The elastic constant C13 and elastic constant C44 reported here for 11 crystals that contain molybdenum are calculated values. They were obtained with SevenNet, using SevenNet-l3i5.

```
crystal      structure  C13 (GPa)  C44 (GPa)
TaIn6Mo         P4/mmm         79         20
FeCu2MoSb2        P4mm         89          8
MnCoMo2Ge2        P3m1        125         28
ZrMo2Si2        I4/mmm        133         66
HfMoSiC            R3m        154         79
TiMoN2          P4/mmm        158         13
Ni3Pt2MoSi6       P4mm        162         67
Al2WMoN4          P3m1        182         42
WMoC               R3m        193         80
MoN            WC type        259         82
ZrMoN2           P-3m1        321        110
```

The elastic constant C13 is highest for ZrMoN2 (321 GPa) and lowest for TaIn6Mo (79 GPa). Where the elastic constant C13 is higher, the elastic constant C44 is mostly higher too. One deviation from the trend is found when Al2WMoN4 is compared with HfMoSiC: with a higher elastic constant C13 (182 GPa against 154 GPa), Al2WMoN4 nevertheless has an elastic constant C44 that is lower (42 GPa against 79 GPa). An additional case in which the trend is not obeyed is given by TiMoN2 and MnCoMo2Ge2. Of the two, the higher elastic constant C13 is found for TiMoN2, at 158 GPa versus 125 GPa, while the elastic constant C44 of TiMoN2 is lower, at 13 GPa versus 28 GPa. The 4 crystals that contain nitrogen have a mean elastic constant C13 of 230 GPa, whereas the mean for the remaining crystals is 134 GPa. It should be kept in mind that these calculations give no indication of whether all of the crystals can be prepared. Some of them exist only on paper.